# Crystals of space group Cmcm that contain germanium: density and volume per atom

The table lists the density and volume per atom of 11 crystals of space group Cmcm that contain germanium, as calculated with PET-MAD-S 1.6 in UPET.

```
crystal    density (g/cm³)  volume per atom (Å³)
YGe3                  6.17                 20.63
Li2La2Ge3             5.54                 21.80
MoSiGe                7.71                 14.12
ScGe                  5.11                 19.11
TiCuGe                7.01                 14.54
Na2ZnGe               3.34                 22.86
BaGe                  5.27                 33.09
YGe                   5.87                 22.86
ZrGe2                 7.14                 18.33
TlGeI3                5.86                 37.28
TiGe2                 6.71                 15.94
```

Where the volume per atom is larger, the density is usually lower. YGe does not follow this tendency. Compared with ScGe, it has the larger volume per atom (22.86 Å³ against 19.11 Å³), but the higher density (5.87 g/cm³ against 5.11 g/cm³). YGe is denser than ScGe even though its volume per atom is larger. This is explained by the heavier atoms of YGe: their mean atomic mass is 81 u, against 59 u for ScGe. TlGeI3 has the largest volume per atom of the table, 37.28 Å³, and MoSiGe the smallest, 14.12 Å³.